You'll find 8 crystals of space group Fm-3m listed below together with their formation energy, lattice parameter a and minimum direct gap, each calculated with BEEF-vdW using VASP.

```
crystal	formation energy (eV/atom)	a (Å)	minimum direct gap (eV)
ScTaPb2O6	-2.43	8.22	2.7
ScTaSn2O6	-2.32	8.19	2.0
Ca2ScTaO6	-3.17	8.10	3.2
K2TaNbO6	-2.64	8.08	1.8
NbAlPb2O6	-2.22	7.93	2.9
Sr2NbAlO6	-3.09	7.87	3.0
Ca2NbAlO6	-3.04	7.75	3.0
Mg2NbAlO6	-2.46	7.63	1.7
```

The lattice parameter a is largest for ScTaPb2O6, at 8.22 Å, and smallest for Mg2NbAlO6, at 7.63 Å. I can't see any clear relation between formation energy and lattice parameter a in this table.

Split the table into the 4 crystals that contain tantalum and the rest, and the mean lattice parameter a is 8.15 Å in the first group and 7.79 Å in the second. The lattice parameter a increases consistently along Mg2NbAlO6 7.63 Å, Ca2NbAlO6 7.75 Å, Sr2NbAlO6 7.87 Å, in which one element is exchanged for the one below it in the same group.

Calculations of this kind can't tell us whether all of these crystals can actually be made, and some of them exist only on paper.